# Crystals that contain iron compared by density of states near the Fermi level and maximum atomic spin moment

Below are density of states near the Fermi level and maximum atomic spin moment of 10 crystals that contain iron, calculated with rSCAN using VASP. All structures had been relaxed with PBEsol before these runs. The mean atomic mass is not a computed result, it follows from the formula.

\begin{tabular}{lrrrr}
\hline
crystal & structure & DOS within 0.2 eV of the Fermi level (states/eV per atom) & mean atomic mass (u) & max. spin moment of an atom (μB) \\
\hline
FeAs & NiAs type & 0.9 & 65.4 & 1.749 \\
Fe6CoNi2Pd & P4mm & 0.7 & 61.8 & 3.057 \\
Fe2PdPt & Pmmm & 0.6 & 103.3 & 3.156 \\
Fe2Ni2Ru & I4mm & 0.8 & 66.0 & 2.945 \\
MnFePd6 & P4/mmm & 0.6 & 93.7 & 4.058 \\
Fe3Co3Pt2 & Pmmm & 0.7 & 91.8 & 3.059 \\
TiFeO3 & R3c & 0.1 & 30.3 & 3.748 \\
Mn3Fe5 & Im-3m & 0.9 & 55.5 & 2.309 \\
Fe3Co4Ni & Amm2 & 0.8 & 57.7 & 2.809 \\
Fe3ReN & Pm-3m & 0.8 & 73.6 & 2.164 \\
\hline
\end{tabular}

Crystals with a larger maximum atomic spin moment mostly have a lower density of states near the Fermi level. An exception: MnFePd6 has a larger maximum atomic spin moment than TiFeO3 (4.058 μB, 3.748 μB), and still its density of states near the Fermi level is higher (0.6 states/eV per atom, 0.1 states/eV per atom).